This brief covers 11 crystals that contain lead. For each, it gives volume per atom and effective hole mass. The values come from PBEsol calculations run in GPAW.

| crystal | volume per atom (Å³) | hole mass (mₑ) |
|---|---|---|
| TiSnPb2O6 (I4mm) | 12.912 | 0.603 |
| PbBr2 (P4_2/mnm) | 37.365 | 1.033 |
| CsRbPb2F6 (P4/mmm) | 21.881 | 0.344 |
| Ti2SnPbO6 (P4/mmm) | 11.988 | 0.384 |
| Mg2PbSe3 (P-3m1) | 22.927 | 0.291 |
| ZrSnPb2Se6 (Cm) | 31.138 | 0.800 |
| CaZrTiPbO6 (Pm) | 13.287 | 2.331 |
| Cs2SnPbBr4Cl2 (I4/mmm) | 37.609 | 0.085 |
| TiPb3O6 (P4/mmm) | 13.571 | 0.558 |
| Cs2SnPbCl6 (P4/m) | 33.655 | 0.169 |
| Cd2Pb2SeS3 (P3m1) | 29.440 | 0.844 |

The volume per atom and the effective hole mass show no clear relation in this table.